The Young's modulus and formation energy given below were computed for 11 crystals that contain germanium at the PBEsol level, with CP2K used for all runs.

\begin{tabular}{lrr}
\hline
crystal & Young's modulus (GPa) & formation energy (eV/atom) \\
\hline
CdGeSbN (P3m1) & 55.6 & 0.2796 \\
SiGe (P3m1) & 123.7 & 0.0471 \\
SiGe3 (P-4m2) & 122.3 & 0.0172 \\
InNi4Ge3 (Im-3m) & 65.5 & -0.0324 \\
GeTe (NiAs type) & 73.8 & -0.0722 \\
ZnNi2Ge (Heusler) & 93.3 & -0.2345 \\
GeSnPCl (R3m) & 61.6 & -0.3263 \\
LaNbGe3 (P6\_3/mmc) & 164.2 & -0.6110 \\
TiNiGe (half-Heusler) & 228.8 & -0.7221 \\
Zn2GeSnO6 (R3) & 127.5 & -1.4962 \\
Si2GeSnO8 (Immm) & 324.1 & -2.0612 \\
\hline
\end{tabular}

A higher Young's modulus mostly goes together with a lower formation energy in this table. An exception is found for SiGe and GeSnPCl: SiGe has the higher Young's modulus of the two (123.7 GPa against 61.6 GPa), yet its formation energy is higher (0.0471 eV/atom against −0.3263 eV/atom).